For 8 films with (10-11) faces, the table gives the density of states near the Fermi level and work function as PBEsol calculations in CP2K yield them.

\begin{tabular}{lrrrr}
\hline
crystal & crystal structure & film & DOS within 0.2 eV of the Fermi level (states/eV per atom) & work function (eV) \\
\hline
PdRh(10-11) & R-3m & 4.7 Å & 1.90 & 5.25 \\
Cd2Ag4Pd21(10-11) & – & 11 Å, Cd at the surface & 1.35 & 4.67 \\
Ag2Pd7(10-11) & – & 11 Å, Ag at the surface & 1.50 & 4.93 \\
Mg3Sc2B10(10-11) & – & 11 Å, Sc at the surface & 0.24 & 3.74 \\
Zr2Hf5B14(10-11) & – & 15 Å, Zr at the surface & 0.18 & 4.26 \\
Li2Ag4Pd21(10-11) & – & 11 Å, Li at the surface & 1.38 & 4.39 \\
GeSb2Te2Se2(10-11) & R-3m & 7.1 Å & 0.39 & 4.70 \\
HfB2(10-11) & – & 15 Å, Hf at the surface & 0.18 & 4.61 \\
\hline
\end{tabular}

The work function and the density of states near the Fermi level mostly rise together in this table. Compare GeSb2Te2Se2(10-11) with Li2Ag4Pd21(10-11): the work function of GeSb2Te2Se2(10-11), 4.70 eV, exceeds that of Li2Ag4Pd21(10-11), 4.39 eV, yet the density of states near the Fermi level of GeSb2Te2Se2(10-11), 0.39 states/eV per atom, is lower than the 1.38 states/eV per atom of Li2Ag4Pd21(10-11).

Averaged over the 3 crystals that contain boron, the work function comes to 4.20 eV, compared with 4.79 eV for the rest. Of all entries, PdRh(10-11) shows the largest work function (5.25 eV), while Mg3Sc2B10(10-11) shows the smallest (3.74 eV).